Using PET-OMat-S in UPET, we obtain the change in volume per atom and distance to the site's neighbours of 8 carbon-doped crystals. The table below lists the results.

| crystal | crystal structure | defect | change in volume (%) | mean distance to neighbours (Å) |
|---|---|---|---|---|
| Sc3ZrN4 | Pm-3m | C-doped, cell of 32 atoms | 0.6 | 2.27 |
| TaNb4N5 | P-6m2 | C-doped, cell of 40 atoms | 0.3 | 2.24 |
| InAs | wurtzite | C-doped, −2% biaxial strain in the (0001) plane, cell of 36 atoms | -1.6 | 2.23 |
| TiN | rock salt | C-doped, cell of 32 atoms | 0.4 | 2.11 |
| Al3Ga3P2N4 | Cm | C-doped, cell of 36 atoms | -2.7 | 2.04 |
| SiGe5N8 | Pm | C-doped, cell of 28 atoms | 0.9 | 1.88 |
| Si3N4 | P6_3/m | C-doped, cell of 42 atoms | 0.9 | 1.81 |
| Ga3BAs4 | P-43m | C-doped, cell of 32 atoms | -4.1 | 1.62 |

Comparing the distance to the site's neighbours with the change in volume per atom, we see no consistent pattern in this table.